**The mean nearest-neighbour distance and density of crystals of three elements**

For 16 crystals of three elements we compute the mean nearest-neighbour distance and density with PBE, using Quantum ESPRESSO, and collect the results in the table below. Unlike the other columns, the mean atomic mass requires no calculation, since the formula determines it. As a rule, PBE yields slightly larger volumes than measurement and therefore slightly smaller densities.

| crystal | structure | mean nearest-neighbour distance (Å) | mean atomic mass (u) | density (g/cm³) |
|---|---|---|---|---|
| Mg2SeS | Pmc2_1 | 2.4985 | 40 | 2.66 |
| CaMn4O8 | R-3m | 1.9677 | 30 | 4.08 |
| Mg3ZnO4 | Pmmm | 2.1262 | 25 | 4.30 |
| ZnCd2Se3 | P3m1 | 2.5824 | 88 | 5.27 |
| Re2MoO9 | Cmmm | 1.8868 | 51 | 5.67 |
| SrSnN2 | P4/nmm | 2.1916 | 59 | 5.67 |
| SrAgN | P4_2/mmc | 2.2780 | 70 | 5.74 |
| In3As2N | I-4m2 | 2.4657 | 85 | 5.79 |
| V12Ga3Si | Fm-3 | 2.4144 | 53 | 6.49 |
| HfTiSe4 | P2_1/m | 2.6341 | 90 | 6.73 |
| TiCuAs | P6_3/mmc | 2.4670 | 62 | 6.79 |
| Au2IBr | R3m | 2.6998 | 150 | 7.61 |
| TaAlO4 | I4_1/a | 1.8356 | 45 | 7.65 |
| GaInN2 | R-3m | 2.2142 | 53 | 7.78 |
| SnPbO3 | Amm2 | 2.1292 | 75 | 8.62 |
| TaW2Si6 | C2/m | 2.6401 | 80 | 9.45 |

The table shows a general tendency for the mean nearest-neighbour distance to rise as the mean atomic mass rises. One exception concerns SnPbO3 and Mg2SeS: SnPbO3 has the higher mean atomic mass, 75 u compared with 40 u, but its mean nearest-neighbour distance, 2.1292 Å, is smaller than the 2.4985 Å of Mg2SeS. For the mean nearest-neighbour distance, Au2IBr marks the upper end of the table at 2.6998 Å, and TaAlO4 marks the lower end at 1.8356 Å.